# Data brief: band gap, density and volume per atom of crystals of space group I4/mcm

Calculations with optB88-vdW in CP2K 2026.2 gave the band gap, density and volume per atom of 13 crystals of space group I4/mcm, which are listed in the table. The mean atomic masses were derived from the formulas alone.

| crystal | mean atomic mass (u) | band gap (eV) | density (g/cm³) | volume per atom (Å³) |
|---|---|---|---|---|
| KBrF4 | 32.5 | 2.99 | 3.1 | 17.67 |
| KAgF4 | 37.2 | 1.72 | 3.7 | 16.53 |
| Al2Cu | 39.2 | 0.00 | 4.3 | 15.21 |
| SrZrO3 | 45.4 | 3.64 | 5.3 | 14.22 |
| SrSnO3 | 50.9 | 1.60 | 6.1 | 13.74 |
| KAuF4 | 52.0 | 2.27 | 5.0 | 17.22 |
| CdGeS2 | 62.3 | 0.00 | 3.9 | 26.38 |
| Ti2Rh | 66.2 | 0.00 | 6.7 | 16.50 |
| Zr2Rh | 95.1 | 0.00 | 7.9 | 19.94 |
| InTlS2 | 95.8 | 0.91 | 6.0 | 26.51 |
| InTlSe2 | 119.3 | 0.69 | 6.8 | 29.30 |
| InTlTe2 | 143.6 | 0.40 | 6.9 | 34.60 |
| Hf2Rh | 153.3 | 0.00 | 13.0 | 19.54 |

The largest volume per atom in the table belonged to InTlTe2 (34.60 Å³), the smallest to SrSnO3 (13.74 Å³). Where the mean atomic mass was higher, the volume per atom was usually larger too. An exception appeared between SrSnO3 and KBrF4. The mean atomic mass was 50.9 u for SrSnO3 and 32.5 u for KBrF4, but the volume per atom was 13.74 Å³ and 17.67 Å³, so the volume per atom of SrSnO3 was smaller. Likewise, Hf2Rh showed the higher mean atomic mass (153.3 u, compared with 95.8 u for InTlS2), while its volume per atom was smaller (19.54 Å³, compared with 26.51 Å³). Down one group of the periodic table, the volume per atom rose steadily: InTlS2 26.51 Å³, InTlSe2 29.30 Å³, InTlTe2 34.60 Å³.